### Table of Poisson's ratio and formation energy for crystals that contain sulfur

The table lists the Poisson's ratio and formation energy of 13 crystals that contain sulfur, calculated with r2SCAN in GPAW 26.7.0.

| crystal | Poisson's ratio | formation energy (eV/atom) |
|---|---|---|
| NbS (NiAs type) | 0.263 | -1.1011 |
| Cd2SeS (Pmn2_1) | 0.369 | -0.7837 |
| GeSnS4 (I-4) | 0.249 | -0.4400 |
| InAgS2 (I-42d) | 0.390 | -0.5924 |
| Cd4Te2SeS (Pm) | 0.349 | -0.6396 |
| ZnCd3Te2SeS (Pm) | 0.342 | -0.6082 |
| SnS2 (I-42d) | 0.262 | -0.4464 |
| Ga2TeSeS (Cc) | 0.210 | -0.6735 |
| LaTlS2 (R-3m) | 0.281 | -1.7629 |
| Cd4TeSeS2 (Pm) | 0.362 | -0.7208 |
| Sc3MnS4 (Pm-3m) | 0.263 | -1.8705 |
| Cd4SeS3 (Amm2) | 0.366 | -0.7969 |
| Sn3TeSeS (P3m1) | 0.265 | -0.3470 |

Of the crystals listed, InAgS2 has the highest Poisson's ratio (0.390) and Ga2TeSeS the lowest (0.210). No clear trend links the formation energy to the Poisson's ratio among these crystals. Although the Poisson's ratio is nearly equal for NbS and Sn3TeSeS (0.263 against 0.265), their formation energy differs markedly: -1.1011 eV/atom against -0.3470 eV/atom.